## Fermi velocity, formation energy and volume per atom of crystals of space group Pmm2 from calculation

Here we gather the calculated Fermi velocity, formation energy and volume per atom of 9 crystals of space group Pmm2. Every value was obtained with PBEsol using VASP 6.6.1.

| crystal | mean Fermi velocity (×10⁵ m/s) | formation energy (eV/atom) | volume per atom (Å³) |
|---|---|---|---|
| TiTaSi2 | 4.918 | −0.464 | 14.8 |
| TaNbC2 | 3.557 | −0.229 | 11.3 |
| MgNiPBr | 3.240 | −0.367 | 21.5 |
| Ti2PdPt | 3.157 | −0.766 | 15.1 |
| ScGa2Mo | 3.146 | −0.204 | 16.7 |
| TiTaC2 | 2.769 | −0.202 | 11.0 |
| AlNiCuRh | 2.741 | −0.267 | 12.3 |
| Fe3Co | 2.726 | 0.027 | 9.8 |
| TiWC2 | 2.657 | −0.145 | 10.4 |

A general trend links the two properties, in that a larger volume per atom usually comes with a lower formation energy. MgNiPBr and Ti2PdPt run against this tendency. MgNiPBr has the larger volume per atom (21.5 Å³ against 15.1 Å³), while its formation energy of −0.367 eV/atom is higher than the −0.766 eV/atom of Ti2PdPt. The formation energy ranges from −0.766 eV/atom for Ti2PdPt up to 0.027 eV/atom for Fe3Co, so these two crystals mark the lowest and the highest formation energy in the table.